Films with (100) faces: ionisation energy, band gap and surface energy

This table covers 15 films with (100) faces. For each crystal it gives ionisation energy, band gap and surface energy. The values come from PBEsol calculations run in the unnamed plane-wave code.

```
crystal          crystal structure    film  ionisation energy (eV)  band gap (eV)  surface energy (J/m²)
PbClF(100)                  P4/nmm   4.1 Å                     7.0          3.722                   0.21
Ag3PSe4(100)                Pmn2_1   7.8 Å                     5.4          1.368                   0.27
KNa2AsO4(100)                I-42m   5.7 Å                     5.9          3.369                   0.46
Li3PS4(100)                  I-42m   8.3 Å                     5.8          2.026                   0.52
Sr5TeSe4(100)                 I4/m   5.0 Å                     4.5          2.461                   0.53
Al2In2S5O(100)                  C2  13.6 Å                     5.7          0.937                   0.54
Al3BiAs2(100)                I-4m2   4.2 Å                     4.6          1.015                   0.54
SnSiO4(100)                    I-4  10.5 Å                     8.0          2.595                   0.62
AlIn4As3P2(100)              I-4m2   8.4 Å                     5.1          1.095                   0.64
InAg2BS4(100)                  I-4  13.9 Å                     4.9          1.076                   0.67
Zn5Te2S3(100)                   C2  17.8 Å                     5.5          1.155                   0.75
NaLiAl2Se4(100)             C222_1   9.1 Å                     4.9          1.166                   0.93
CaLi2SiO4(100)               I-42m  10.0 Å                     6.9          3.942                   1.03
TaBO4(100)                I4_1/amd   9.3 Å                     7.3          2.998                   1.35
HfO2(100)                   P2_1/c  10.0 Å                     7.3          3.638                   1.78
```

Crystals with a larger band gap mostly have a higher ionisation energy as well. Compare Sr5TeSe4(100) with Al2In2S5O(100). The band gap is 2.461 eV for Sr5TeSe4(100) and 0.937 eV for Al2In2S5O(100), so it is larger for Sr5TeSe4(100). The ionisation energy is 4.5 eV for Sr5TeSe4(100) and 5.7 eV for Al2In2S5O(100), which is lower for Sr5TeSe4(100).